## Table of Fermi velocity, lattice parameter c and density of states near the Fermi level for crystals of the CdI2 type

Using CP2K with LDA, we computed the Fermi velocity, lattice parameter c and density of states near the Fermi level of 9 crystals of the CdI2 type. The results are listed in the table.

```json
[
  {"crystal": "Ti2O", "mean Fermi velocity (×10⁵ m/s)": 3.65, "c (Å)": 4.677, "DOS within 0.2 eV of the Fermi level (states/eV per atom)": 0.4},
  {"crystal": "CrS2", "mean Fermi velocity (×10⁵ m/s)": 2.80, "c (Å)": 5.158, "DOS within 0.2 eV of the Fermi level (states/eV per atom)": 0.6},
  {"crystal": "CoSi2", "mean Fermi velocity (×10⁵ m/s)": 4.64, "c (Å)": 5.286, "DOS within 0.2 eV of the Fermi level (states/eV per atom)": 0.5},
  {"crystal": "TiS2", "mean Fermi velocity (×10⁵ m/s)": 3.93, "c (Å)": 5.444, "DOS within 0.2 eV of the Fermi level (states/eV per atom)": 0.2},
  {"crystal": "SnTe2", "mean Fermi velocity (×10⁵ m/s)": 9.39, "c (Å)": 5.642, "DOS within 0.2 eV of the Fermi level (states/eV per atom)": 0.5},
  {"crystal": "TiSe2", "mean Fermi velocity (×10⁵ m/s)": 4.42, "c (Å)": 5.839, "DOS within 0.2 eV of the Fermi level (states/eV per atom)": 0.3},
  {"crystal": "TiTe2", "mean Fermi velocity (×10⁵ m/s)": 4.53, "c (Å)": 6.419, "DOS within 0.2 eV of the Fermi level (states/eV per atom)": 0.5},
  {"crystal": "ZrTe2", "mean Fermi velocity (×10⁵ m/s)": 5.27, "c (Å)": 6.570, "DOS within 0.2 eV of the Fermi level (states/eV per atom)": 0.3},
  {"crystal": "Al2In", "mean Fermi velocity (×10⁵ m/s)": 13.19, "c (Å)": 7.394, "DOS within 0.2 eV of the Fermi level (states/eV per atom)": 0.4}
]
```

Of all the crystals in the table, Al2In had the largest lattice parameter c (7.394 Å), and Ti2O had the smallest lattice parameter c (4.677 Å). When the crystals were compared, those with a higher Fermi velocity mostly also had a larger lattice parameter c. This did not hold for CoSi2 and TiSe2. The Fermi velocity of CoSi2 was higher, 4.64 ×10⁵ m/s against 4.42 ×10⁵ m/s, yet its lattice parameter c was smaller, 5.286 Å against 5.839 Å. Another exception was SnTe2 compared with TiTe2. With 9.39 ×10⁵ m/s, SnTe2 had the higher Fermi velocity (against 4.53 ×10⁵ m/s for TiTe2), yet we obtained a smaller lattice parameter c for SnTe2, 5.642 Å against 6.419 Å. The series TiS2 5.444 Å, TiSe2 5.839 Å, TiTe2 6.419 Å replaced one element by the member below it in the same group, and each replacement raised the lattice parameter c.